### Results for crystals that contain silicon: minimum direct gap, elastic constant C44, elastic constant C11 and elastic constant C12

Listed below are 18 crystals that contain silicon with their minimum direct gap, elastic constant C44, elastic constant C11 and elastic constant C12. All values were calculated with PBEsol, using the unnamed plane-wave code.

\begin{tabular}{lrrrrr}
\hline
crystal & structure & minimum direct gap (eV) & C44 (GPa) & C11 (GPa) & C12 (GPa) \\
\hline
Si3Ge3N8 & R-3m & 1.65 & 184.09 & 592.50 & 136.52 \\
CrSi2 & P6\_222 & 0.53 & 160.39 & 434.94 & 73.26 \\
Si3N4 & P31c & 4.61 & 122.73 & 403.34 & 144.43 \\
LaTaSi2O8 & I-4m2 & 3.20 & 59.71 & 356.28 & 52.24 \\
Sr2HfSiO6 & Fm-3m & 4.29 & 123.20 & 351.85 & 119.64 \\
Mg3ZnSi2O8 & R-3m & 3.66 & 104.54 & 334.38 & 121.55 \\
Na2La2Si3O10 & I4/mmm & 3.63 & 75.53 & 294.50 & 139.99 \\
Mg2SiGeN4 & I-4 & 3.48 & 149.81 & 276.32 & 98.37 \\
Mg3CdSiSnO8 & R3m & 1.87 & 60.70 & 241.62 & 115.07 \\
Mg4SiSnO8 & F-43m & 3.16 & 94.48 & 241.07 & 115.87 \\
CaSiF6 & Fm-3m & 7.53 & 11.72 & 171.74 & 14.81 \\
HfSiS4 & I4\_1/amd & 1.79 & 49.60 & 158.79 & 31.50 \\
Si5Ge3 & P-43m & 0.38 & 70.39 & 142.44 & 55.15 \\
Zn4SiSnO8 & I-4 & 1.79 & 43.03 & 137.39 & 106.75 \\
Zn2SiSnP4 & I-4 & 1.40 & 60.51 & 124.15 & 59.00 \\
ZnCu2SiSe4 & I-4 & 0.65 & 41.92 & 100.57 & 59.58 \\
SiO2 & P3\_221 & 6.01 & 52.92 & 75.33 & 4.69 \\
BaNa2SiSe4 & I-42m & 2.18 & 11.50 & 58.28 & 17.11 \\
\hline
\end{tabular}

The elastic constant C11 and the elastic constant C44 broadly rise together in this table. Not every pair follows the tendency. LaTaSi2O8 has a higher elastic constant C11 than Mg4SiSnO8 (356.28 GPa and 241.07 GPa), but its elastic constant C44 is lower (59.71 GPa and 94.48 GPa). Taking the 3 crystals that contain nitrogen, the elastic constant C11 averages 424.05 GPa, against 214.89 GPa for the remainder. Of the crystals listed, Si3Ge3N8 has the highest elastic constant C11 (592.50 GPa). The lowest belongs to BaNa2SiSe4 (58.28 GPa).